Computed Fermi velocity and density of states near the Fermi level for crystals of four elements

I've put the Fermi velocity and density of states near the Fermi level of 15 crystals of four elements into the table below. The figures come from LDA (VWN) calculations run in FLEUR. I should mention that the crystal structures were relaxed beforehand with r2SCAN, not with the method used here. Just to be clear, the mean atomic masses are not computed results but are simply derived from the formulae.

```
crystal   structure  mean Fermi velocity (×10⁵ m/s)  DOS within 0.2 eV of the Fermi level (states/eV per atom)  mean atomic mass (u)
AlNiAgPt       Pmmm                           3.932                                                       0.28                  97.2
TaNbCN          R3m                           7.712                                                       0.29                  75.0
HfTaCN          R3m                           7.568                                                       0.30                  96.4
ZrTaCN          R3m                           7.321                                                       0.31                  74.5
AlCuAgPt       Pmmm                           7.242                                                       0.36                  98.4
ZrNbCN       P4/mmm                           7.595                                                       0.37                  52.5
TiNbCN       P4/mmm                           7.075                                                       0.39                  41.7
TiMoCN          R3m                           5.186                                                       0.40                  42.5
NbWSiC         Pmm2                           3.841                                                       0.47                  79.2
WMoSiC         Pmm2                           3.831                                                       0.48                  80.0
YNbCoAu        Amm2                           3.407                                                       0.54                 109.4
VWSiC          Pmm2                           2.673                                                       0.60                  68.7
TaAlRhRu       P4mm                           4.320                                                       0.60                 103.0
NbAlRhRu       P4mm                           4.045                                                       0.66                  81.0
AlAgPtRh       Pmmm                           3.466                                                       0.79                 108.2
```

On the whole, crystals with a higher density of states near the Fermi level have a lower Fermi velocity, though not without exceptions. Take ZrNbCN and AlNiAgPt, which do not fit: the density of states near the Fermi level of ZrNbCN is higher (0.37 states/eV per atom, against 0.28 states/eV per atom for AlNiAgPt), whilst its Fermi velocity is higher (7.595 ×10⁵ m/s, against 3.932 ×10⁵ m/s).